The table below lists the band gaps of 8 crystals of space group Cm that contain oxygen, as calculated with WC in SIESTA. Structural relaxation was carried out earlier with PBEsol, and the relaxed structures served as input for these calculations. The mean atomic mass is taken from the chemical formula and does not depend on the calculations. With WC, the calculated band gaps tend to be smaller than the measured values.

```
crystal    mean atomic mass (u)  band gap (eV)
Al2SiGeO7                 24.24            3.5
AlGaIn2O6                 42.23            1.7
Ga2SiGeO7                 32.01            2.9
ScGaO3                    32.54            2.9
HfTi3O8                   37.51            2.9
In2SiGeO7                 40.21            2.4
AlGaO3                    28.94            3.0
HfMoO5                    50.63            1.5
```

The largest band gap in this set belongs to Al2SiGeO7 (3.5 eV), and the smallest band gap belongs to HfMoO5 (1.5 eV). The two properties tend to move in opposite directions: where the mean atomic mass is higher, the band gap is usually smaller. The series Al2SiGeO7 3.5 eV, Ga2SiGeO7 2.9 eV, In2SiGeO7 2.4 eV differs in a single element that descends one group, and along it the band gap goes down each time.